### Computed effective electron mass and band gap of crystals that contain chlorine

We ran LDA calculations in GPAW on 13 crystals that contain chlorine, and the table shows the resulting effective electron mass and band gap. Structure relaxation was done separately with r2SCAN+D3(BJ) before the calculations shown here.

| crystal | electron mass (mₑ) | band gap (eV) |
|---|---|---|
| BeCl2 (Ibam) | 0.37 | 6.1 |
| BeBrCl (Ima2) | 0.32 | 5.5 |
| HCl (Cmc2_1) | 0.44 | 5.4 |
| MgZnCl4 (P-4m2) | 0.41 | 3.9 |
| Cd3Br4Cl2 (P-1) | 0.42 | 2.6 |
| HfSnCl8 (P2) | 2.61 | 2.3 |
| Bi2S2ICl (Pmn2_1) | 0.39 | 1.6 |
| C4S3Cl4 (P-1) | 2.00 | 1.5 |
| SbSCl (Pnma) | 0.71 | 1.5 |
| Bi2Se2ICl (Pmn2_1) | 0.31 | 1.3 |
| C8NCl4 (P-1) | 4.06 | 1.1 |
| AuBiCl4 (Cmmm) | 0.42 | 0.7 |
| TeCl (C2/m) | 0.26 | 0.5 |

The largest band gap in the table belongs to BeCl2 (6.1 eV), and the smallest to TeCl (0.5 eV). In this table the effective electron mass and the band gap show no clear relation to each other. Taken as a group, the 3 crystals that contain bismuth have a mean band gap of 1.2 eV, the others one of 3.0 eV.